Calculated minimum direct gap, electron affinity and ionisation energy of sheets that contain zinc

The table gives the minimum direct gap, electron affinity and ionisation energy of 8 sheets that contain zinc, all of which I computed at the HSE06@PBE level using GPAW. The geometries come from an earlier relaxation with PBE, not from the method used for the properties.

```
crystal   minimum direct gap (eV)  electron affinity (eV)  ionisation energy (eV)
Mg2ZnCl6                      6.3                   2.799                    9.03
MgZnCl4                       6.1                   3.029                    9.01
Ca2ZnCl6                      5.9                   3.207                    8.91
ZnCd2Cl6                      5.3                   3.603                    8.91
ZnHgCl4                       3.8                   4.610                    8.37
ZnSnO2                        3.6                   2.605                    5.96
CaZnH4O4                      4.7                   1.266                    5.95
ZnH2O2                        4.3                   1.389                    5.64
```

- In terms of minimum direct gap, Mg2ZnCl6 (6.3 eV) and ZnSnO2 (3.6 eV) mark the two ends of the set.
- I observe a tendency for the ionisation energy to increase along with the minimum direct gap, with some exceptions.
- An exception is found for CaZnH4O4 and ZnHgCl4: the minimum direct gap of CaZnH4O4 is larger (4.7 eV against 3.8 eV), yet its ionisation energy is lower (5.95 eV against 8.37 eV).
- The tendency fails as well for ZnH2O2 against ZnSnO2: the minimum direct gap is larger for ZnH2O2 (4.3 eV vs. 3.6 eV), but the ionisation energy of ZnH2O2 is lower (5.64 eV vs. 5.96 eV).
- I find a mean minimum direct gap of 5.5 eV for the 5 crystals that contain chlorine, and of 4.2 eV for all others.